**Calculated net spin moment per atom and degree of spin polarisation near the Fermi level for crystals of three elements**

Here we list net spin moment per atom and degree of spin polarisation near the Fermi level for 13 crystals of three elements. The calculations used revPBE and were run in VASP. The structures used here come from an earlier relaxation with PBEsol. The mean atomic mass is not a calculated result. It follows from the formula.

| crystal | structure | net moment per atom (μB) | mean atomic mass (u) | degree of spin polarisation (%) |
|---|---|---|---|---|
| K2MoCl6 | Fm-3m | 0.22 | 42.98 | 100 |
| LaMnSi | P4/nmm | 0.61 | 73.98 | 68 |
| KFe2As2 | I4/mmm | 0.33 | 60.13 | 64 |
| FeCo2Pt | P2/m | 1.61 | 92.20 | 62 |
| Fe2PdPt | Pmmm | 1.63 | 103.30 | 47 |
| RuPbO3 | I4/mcm | 0.27 | 71.25 | 40 |
| HfVN2 | Imm2 | 0.22 | 64.36 | 34 |
| Mn6GaSn | P-6m2 | 1.16 | 64.76 | 33 |
| CaRuO3 | I4/mcm | 0.08 | 37.83 | 33 |
| ZrVN2 | Imm2 | 0.21 | 42.55 | 31 |
| NbRu2N3 | I4/mmm | 0.13 | 56.18 | 25 |
| LaMnAu2 | P4/mmm | 1.04 | 146.95 | 22 |
| LaMn2Si2 | I4/mmm | 0.70 | 60.99 | 7 |

The highest degree of spin polarisation near the Fermi level belongs to K2MoCl6 (100 %). The lowest degree of spin polarisation near the Fermi level belongs to LaMn2Si2 (7 %). In this table, the net spin moment per atom says little about the degree of spin polarisation near the Fermi level.